## The Poisson's ratio, longitudinal speed of sound, bulk modulus and shear modulus of crystals of four elements

Listed below are 9 crystals of four elements together with their Poisson's ratio, longitudinal speed of sound, bulk modulus and shear modulus, as calculated with PBEsol using the unnamed code.

\begin{tabular}{lrrrr}
\hline
crystal & Poisson's ratio & longitudinal speed of sound (km/s) & bulk modulus (GPa) & shear modulus (GPa) \\
\hline
Cs4CdAsP (R3m) & 0.31 & 2.299 & 13.2 & 5.8 \\
LiIn2BiS2 (I-4m2) & 0.33 & 3.120 & 34.3 & 12.9 \\
AlGa3Sb3As (Cm) & 0.26 & 4.342 & 55.2 & 31.7 \\
Al2InAs2P (P3m1) & 0.28 & 5.393 & 70.3 & 36.5 \\
ZrVSiC (P4/mmm) & 0.28 & 7.241 & 171.6 & 89.1 \\
TaVMoP3 (P3m1) & 0.24 & 6.917 & 212.2 & 135.4 \\
Pd2Ru3Si3Ge2 (Cmmm) & 0.37 & 5.707 & 218.7 & 62.0 \\
Ta2V2CN (P3m1) & 0.28 & 6.170 & 254.8 & 131.2 \\
TiNbCN (C2/m) & 0.23 & 9.107 & 301.3 & 195.4 \\
\hline
\end{tabular}

- For most pairs of crystals, the one with the higher bulk modulus also has the higher shear modulus.
- The trend does not hold for Pd2Ru3Si3Ge2 and ZrVSiC. Although the bulk modulus of Pd2Ru3Si3Ge2 is higher, at 218.7 GPa compared with 171.6 GPa, its shear modulus is lower: 62.0 GPa against 89.1 GPa.
- Among these crystals, TiNbCN has the highest bulk modulus, at 301.3 GPa, and Cs4CdAsP the lowest, at 13.2 GPa.
- A mean bulk modulus of 46.2 GPa is found for the 3 crystals that contain arsenic, compared with 198.8 GPa for the rest.